## Calculated volume per atom and density for crystals of space group P4/mmm

I ran 17 crystals of space group P4/mmm through VASP at the PBE level. The table gives their volume per atom and density. The mean atomic mass isn't a calculated result. It follows from the formula. With PBE, volumes tend to be slightly too large. That makes the densities slightly too low.

```
crystal  mean atomic mass (u)  volume per atom (Å³)  density (g/cm³)
YTaTe2I                 130.4                  39.4             5.49
InSb3                   120.0                  32.9             6.06
Ba2BCl                   80.2                  32.3             4.12
TmNbTe3                 128.9                  31.7             6.75
HfSnSe4                 102.2                  25.2             6.72
Pd4Pt                   124.2                  24.1             8.57
Ti4C                     40.7                  20.5             3.30
MoSi2                    50.7                  19.3             4.36
Li3ZrO                   25.6                  18.3             2.33
YW3                     160.1                  18.1            14.70
SmGaC                    77.4                  17.9             7.17
CdMo                    104.2                  17.8             9.72
Al2Rh                    52.3                  17.0             5.11
PdRu2B4                  50.3                  15.9             5.24
FeSi2                    37.3                  12.5             4.95
ZrB2                     37.6                  12.2             5.10
WSiB4                    42.5                   9.5             7.46
```

Mean atomic mass and density tend to go together. Where the mean atomic mass is higher, the density is usually higher too. It doesn't hold for every pair. YTaTe2I has a mean atomic mass of 130.4 u and WSiB4 one of 42.5 u. Still, the density of YTaTe2I (5.49 g/cm³) is lower than that of WSiB4 (7.46 g/cm³). The atoms of YTaTe2I are heavier, but YTaTe2I is still less dense than WSiB4. Each atom takes more room, 39.4 Å³ against 9.5 Å³. That explains it.